Values of density, minimum direct gap and mean nearest-neighbour distance for a set of crystals that contain tellurium

This table covers 16 crystals that contain tellurium. It gives their density, minimum direct gap and mean nearest-neighbour distance, calculated with rSCAN. The program was GPAW. The mean atomic mass is listed for reference. It was not computed. It is fixed by the formula.

```json
[
  {"crystal": "Li2Te", "structure": "antifluorite", "density (g/cm³)": 3.374, "minimum direct gap (eV)": 3.70, "mean atomic mass (u)": 47.2, "mean nearest-neighbour distance (Å)": 2.828},
  {"crystal": "SrTe", "structure": "rock salt", "density (g/cm³)": 4.751, "minimum direct gap (eV)": 2.88, "mean atomic mass (u)": 107.6, "mean nearest-neighbour distance (Å)": 3.350},
  {"crystal": "Rb2Te", "structure": "antifluorite", "density (g/cm³)": 3.164, "minimum direct gap (eV)": 2.39, "mean atomic mass (u)": 99.5, "mean nearest-neighbour distance (Å)": 3.706},
  {"crystal": "BaTe", "structure": "rock salt", "density (g/cm³)": 4.967, "minimum direct gap (eV)": 2.30, "mean atomic mass (u)": 132.5, "mean nearest-neighbour distance (Å)": 3.538},
  {"crystal": "AlGaTe5", "structure": "I-4", "density (g/cm³)": 5.296, "minimum direct gap (eV)": 1.72, "mean atomic mass (u)": 105.0, "mean nearest-neighbour distance (Å)": 2.702},
  {"crystal": "CdPbTe2", "structure": "P3m1", "density (g/cm³)": 5.851, "minimum direct gap (eV)": 1.60, "mean atomic mass (u)": 143.7, "mean nearest-neighbour distance (Å)": 2.906},
  {"crystal": "NbCu3Te4", "structure": "P-43m", "density (g/cm³)": 6.228, "minimum direct gap (eV)": 1.57, "mean atomic mass (u)": 99.2, "mean nearest-neighbour distance (Å)": 2.607},
  {"crystal": "YTlTe2", "structure": "I4/mcm", "density (g/cm³)": 6.321, "minimum direct gap (eV)": 1.41, "mean atomic mass (u)": 137.1, "mean nearest-neighbour distance (Å)": 3.155},
  {"crystal": "SrAg2Te2", "structure": "P-3m1", "density (g/cm³)": 6.300, "minimum direct gap (eV)": 1.34, "mean atomic mass (u)": 111.7, "mean nearest-neighbour distance (Å)": 2.968},
  {"crystal": "PbTe", "structure": "rock salt", "density (g/cm³)": 7.977, "minimum direct gap (eV)": 1.02, "mean atomic mass (u)": 167.4, "mean nearest-neighbour distance (Å)": 3.266},
  {"crystal": "InTlTe2", "structure": "I4/mcm", "density (g/cm³)": 7.007, "minimum direct gap (eV)": 0.98, "mean atomic mass (u)": 143.6, "mean nearest-neighbour distance (Å)": 3.028},
  {"crystal": "MgZn2Pb3Te6", "structure": "P3m1", "density (g/cm³)": 5.726, "minimum direct gap (eV)": 0.87, "mean atomic mass (u)": 128.5, "mean nearest-neighbour distance (Å)": 2.847},
  {"crystal": "MgSnPbTe3", "structure": "P3m1", "density (g/cm³)": 6.478, "minimum direct gap (eV)": 0.83, "mean atomic mass (u)": 122.2, "mean nearest-neighbour distance (Å)": 3.106},
  {"crystal": "GaCuTe2", "structure": "I-42d", "density (g/cm³)": 5.918, "minimum direct gap (eV)": 0.73, "mean atomic mass (u)": 97.1, "mean nearest-neighbour distance (Å)": 2.588},
  {"crystal": "SrLi4TeC", "structure": "R3m", "density (g/cm³)": 3.332, "minimum direct gap (eV)": 0.64, "mean atomic mass (u)": 36.4, "mean nearest-neighbour distance (Å)": 2.437},
  {"crystal": "HgCdTe2", "structure": "P-4m2", "density (g/cm³)": 6.671, "minimum direct gap (eV)": 0.33, "mean atomic mass (u)": 142.1, "mean nearest-neighbour distance (Å)": 2.838}
]
```

Start with the extremes. PbTe has the highest density in the table, at 7.977 g/cm³. Rb2Te has the lowest, at 3.164 g/cm³. Now compare density and mean atomic mass. Crystals with a higher density mostly have a higher mean atomic mass as well. This is a tendency, not a strict rule. Here is a case that breaks the rule. NbCu3Te4 has a density of 6.228 g/cm³, BaTe one of 4.967 g/cm³. So the density is higher for NbCu3Te4. Its mean atomic mass is 99.2 u, though, and that is lower than 132.5 u for BaTe. Why is BaTe the less dense one? Its atoms are heavier, so mass does not explain it. The volume does. Each atom of BaTe occupies 44.286 Å³, against 26.460 Å³ in NbCu3Te4. MgSnPbTe3 and CdPbTe2 likewise go against the tendency. With 6.478 g/cm³, MgSnPbTe3 has a higher density than CdPbTe2, which has 5.851 g/cm³. But the mean atomic mass of MgSnPbTe3 is lower: 122.2 u, compared with 143.7 u for CdPbTe2. The lower density of CdPbTe2 comes from roomier packing alone. Its volume per atom is 40.782 Å³, against 31.316 Å³ for MgSnPbTe3. This outweighs its heavier atoms. In this table, 4 crystals contain lead. Their mean density is 6.508 g/cm³. The remaining crystals average 5.277 g/cm³.